For this entry we calculated the Young's modulus and minimum optical phonon frequency of 10 crystals of space group Pmm2, using PBEsol as implemented in VASP 6.6.1.

| crystal | Young's modulus (GPa) | min. optical phonon at Γ (cm⁻¹) |
|---|---|---|
| BPC2 | 587.89 | 443.73 |
| Co2NiRh | 289.18 | 127.89 |
| CoCu3 | 175.90 | 107.96 |
| Al8As7P | 102.21 | 69.77 |
| Al2GaBAs4 | 119.74 | 68.85 |
| Zn3CdO4 | 88.84 | 63.85 |
| Zn2Cd4Te5Se | 45.27 | 28.62 |
| Mg3HgTe3S | 34.63 | 24.86 |
| HgPb3Te3S | 54.12 | 23.77 |
| Cd3HgTe3S | 38.57 | 23.19 |

The Young's modulus ranges from 34.63 GPa for Mg3HgTe3S up to 587.89 GPa for BPC2. On the whole, the Young's modulus goes up as the minimum optical phonon frequency goes up. Expect some exceptions. An exception to watch for is Al8As7P. Its minimum optical phonon frequency of 69.77 cm⁻¹ is above the 68.85 cm⁻¹ of Al2GaBAs4, and still its Young's modulus (102.21 GPa) is lower than that of Al2GaBAs4 (119.74 GPa). If we take only the 4 crystals that contain tellurium, the Young's modulus averages 43.15 GPa. Over the remaining crystals it averages 227.29 GPa.